# Table of density, band gap and volume per atom for crystals that contain nitrogen

This table gives calculated density, band gap and volume per atom for 8 crystals that contain nitrogen. The method is SCAN, and the calculations were done in VASP 6.6.1.

```
crystal,density (g/cm³),band gap (eV),volume per atom (Å³)
LaN (rock salt),6.862,0.188,18.50
TaNbCN (P4/mmm),11.363,0.000,10.96
VMoN2 (Pmm2),7.817,0.000,9.29
ScN (P6_3/mmc),3.643,0.809,13.44
AlIn2N3 (I-4m2),6.073,0.828,13.61
ZrN (rock salt),7.252,0.000,12.05
Al5InN6 (P3m1),4.139,1.840,11.16
ScGaN2 (P4/mmm),5.610,0.000,10.56
```

The density mostly runs against the band gap. A larger band gap usually comes with a lower density. LaN and ScGaN2 go against this. Although LaN has the larger band gap of the two (0.188 eV and 0.000 eV), its density of 6.862 g/cm³ is higher than the 5.610 g/cm³ of ScGaN2.